# Calculated lattice parameter a, formation energy and effective hole mass for crystals of space group P-43m that contain selenium

For 11 crystals of space group P-43m that contain selenium we calculated the lattice parameter a, formation energy and effective hole mass with r2SCAN in VASP, and the table collects the results.

| crystal | a (Å) | formation energy (eV/atom) | hole mass (mₑ) |
|---|---|---|---|
| Na3CaYSe4 | 6.5126 | -1.504 | 1.23 |
| Na3SrYSe4 | 6.6230 | -1.493 | 1.27 |
| Na3YMgSe4 | 6.3562 | -1.351 | 1.28 |
| Mg3ZnSe4 | 5.8725 | -1.303 | 0.49 |
| Mg3BeSe4 | 5.7471 | -1.291 | 0.57 |
| Mg4Te3Se | 6.3282 | -1.146 | 0.48 |
| MgBe3Se4 | 5.3722 | -1.000 | 0.46 |
| Be4TeSe3 | 5.2964 | -0.788 | 0.34 |
| Cd4SeS3 | 5.9465 | -0.780 | 0.32 |
| Zn4TeSe3 | 5.7800 | -0.758 | 0.26 |
| Be4Te3Se | 5.5425 | -0.555 | 0.30 |

If you sort by formation energy, the effective hole mass tends to drop as you go along. It is a tendency, not a strict rule. One pair that breaks the pattern is Na3YMgSe4 and Na3CaYSe4. The formation energy of Na3YMgSe4 is -1.351 eV/atom and that of Na3CaYSe4 is -1.504 eV/atom, yet the effective hole mass of Na3YMgSe4, 1.28 mₑ, is larger than the 1.23 mₑ of Na3CaYSe4. A quick split helps here: the 3 crystals that contain sodium come to 1.26 mₑ in mean effective hole mass, the others to 0.40 mₑ.